This file holds minimum direct gaps for 6 crystals of two elements. The values come from optB86b-vdW calculations run in VASP. The crystal structures were relaxed with r2SCAN+D3(BJ) before these calculations. The mean atomic mass is given by the formula of each crystal. It is not a result of the calculations.

| crystal | structure | mean atomic mass (u) | minimum direct gap (eV) |
|---|---|---|---|
| GaTe | P-6m2 | 98.7 | 0.6 |
| InSe | P6_3mc | 96.9 | 0.3 |
| ZrBr4 | P2/c | 82.2 | 2.8 |
| GaSe | P6_3mc | 74.3 | 0.9 |
| AlSe | P6_3mc | 53.0 | 2.1 |
| SiF4 | C2/c | 20.8 | 8.0 |

The table shows a trend. Where the mean atomic mass is higher, the minimum direct gap is mostly smaller. The trend does not hold for GaTe and InSe. Mean atomic mass: 98.7 u for GaTe, 96.9 u for InSe. Minimum direct gap: 0.6 eV for GaTe, 0.3 eV for InSe. So GaTe has the higher mean atomic mass, but its minimum direct gap is larger. Series with one element going down a group: AlSe 2.1 eV, GaSe 0.9 eV, InSe 0.3 eV. Each step gives a lower value of minimum direct gap.